For 11 crystals of space group P-4m2 that contain tellurium, the lattice parameter a and minimum direct gap were calculated with PBEsol. The calculations were run in SIESTA, and the results are collected in the table below. The mean atomic mass is determined by the formula and does not depend on the calculations.

| crystal | a (Å) | minimum direct gap (eV) | mean atomic mass (u) |
|---|---|---|---|
| Mg4TeSeS2 | 4.24 | 1.83 | 46.0 |
| MgCdTe2 | 4.61 | 1.51 | 98.0 |
| Zn4TeSeS2 | 4.01 | 1.06 | 66.5 |
| Zn2TeSe | 4.19 | 1.03 | 84.3 |
| Al3CuAs2Te2 | 4.14 | 0.85 | 68.7 |
| Sc3AgAs2Te2 | 4.87 | 0.80 | 81.0 |
| Pb2TeSe | 5.00 | 0.79 | 155.2 |
| Cd4TeSeS2 | 4.30 | 0.50 | 90.0 |
| Cd2TeSe | 4.48 | 0.50 | 107.8 |
| NaLiHgTe2 | 4.76 | 0.45 | 97.1 |
| HgZnTe2 | 4.41 | 0.45 | 130.3 |

- The table shows a tendency for the lattice parameter a to grow as the mean atomic mass grows.
- The tendency does not hold for HgZnTe2 and Sc3AgAs2Te2: HgZnTe2 has the higher mean atomic mass, 130.3 u against 81.0 u, but a smaller lattice parameter a, 4.41 Å against 4.87 Å.
- The lattice parameter a ranges from 4.01 Å for Zn4TeSeS2 to 5.00 Å for Pb2TeSe.
- Averaged over the 3 crystals that contain sulfur, the lattice parameter a is 4.18 Å. The remaining crystals average 4.56 Å.